Below are the minimum direct gaps of 7 crystals that contain antimony. They were calculated with CP2K, using LDA. The crystal structures had been relaxed with rVV10 before these calculations. Unlike the other columns, the mean atomic mass was obtained from the formula alone.

```json
[
  {"crystal": "GeBi3SbTe7 (P3m1)", "mean atomic mass (u)": 142.88, "minimum direct gap (eV)": 0.3},
  {"crystal": "GeSnSb4Te8 (R-3m)", "mean atomic mass (u)": 121.37, "minimum direct gap (eV)": 0.2},
  {"crystal": "ScGe2SbTe5 (P3m1)", "mean atomic mass (u)": 105.55, "minimum direct gap (eV)": 0.4},
  {"crystal": "ScGe2SbSe5 (P3m1)", "mean atomic mass (u)": 78.54, "minimum direct gap (eV)": 0.6},
  {"crystal": "AlB2Sb3 (Amm2)", "mean atomic mass (u)": 68.98, "minimum direct gap (eV)": 0.6},
  {"crystal": "ScGe2SbS5 (P3m1)", "mean atomic mass (u)": 52.48, "minimum direct gap (eV)": 0.8},
  {"crystal": "B6SbN5 (R32)", "mean atomic mass (u)": 21.39, "minimum direct gap (eV)": 0.9}
]
```

Crystals with a larger minimum direct gap mostly had a lower mean atomic mass. GeBi3SbTe7 was an exception when compared with GeSnSb4Te8. Its minimum direct gap was larger, 0.3 eV against 0.2 eV, and yet its mean atomic mass was higher, 142.88 u against 121.37 u. For ScGe2SbS5 0.8 eV, ScGe2SbSe5 0.6 eV, ScGe2SbTe5 0.4 eV, in which one element moved down its group, the minimum direct gap went down at every step. The calculated minimum direct gap was largest for B6SbN5 (0.9 eV) and smallest for GeSnSb4Te8 (0.2 eV).